I calculated the density of states near the Fermi level, maximum atomic spin moment and change in volume per atom of 13 point defects in crystals that contain cobalt with PBEsol, using VASP, and collected the results in the following table.

```
crystal    crystal structure                      defect  DOS within 0.4 eV of the Fermi level (states/eV per atom)  max. spin moment of an atom (μB)  change in volume (%)
CoCu2Ag                 Pmm2                    12.5% Li                                                        0.8                             1.528                -1.316
Co4PdPt3                Pmmm                    8.33% Al                                                        1.2                             1.800                -0.466
CoCu2                 I4/mmm                    5.56% Fe                                                        0.9                             2.544                -0.054
Fe9Co7                 Pm-3m                    11.1% Mn                                                        0.8                             2.668                 0.027
CoNiCu2                I-4m2                    12.5% Fe                                                        1.1                             2.753                 0.349
CsCoCl3             P6_3/mmc  Fe-doped, cell of 30 atoms                                                        0.7                             3.611                 0.389
MnCo2Si              Heusler  Al-doped, cell of 32 atoms                                                        0.4                             2.909                 0.413
YCo5                  P6/mmm                      10% Cu                                                        1.3                             1.442                 0.549
ScCo2Sn              Heusler  Lu-doped, cell of 32 atoms                                                        0.6                             0.620                 0.870
Al2CoCu3                R-3m                    8.33% Pt                                                        0.8                             0.666                 1.177
Mn2Co21B6              Fm-3m  Pd-doped, cell of 29 atoms                                                        1.1                             2.515                 1.647
Co                       hcp                    6.25% Pt                                                        1.0                             1.628                 3.349
AlCo                   P-3m1                    16.7% Sn                                                        0.9                             1.838                 7.674
```

The maximum atomic spin moment and the density of states near the Fermi level did not appear to be related in any clear way. Of all the crystals in the table, YCo5 with 10% Cu had the highest density of states near the Fermi level (1.3 states/eV per atom), and Al-doped MnCo2Si had the lowest density of states near the Fermi level (0.4 states/eV per atom).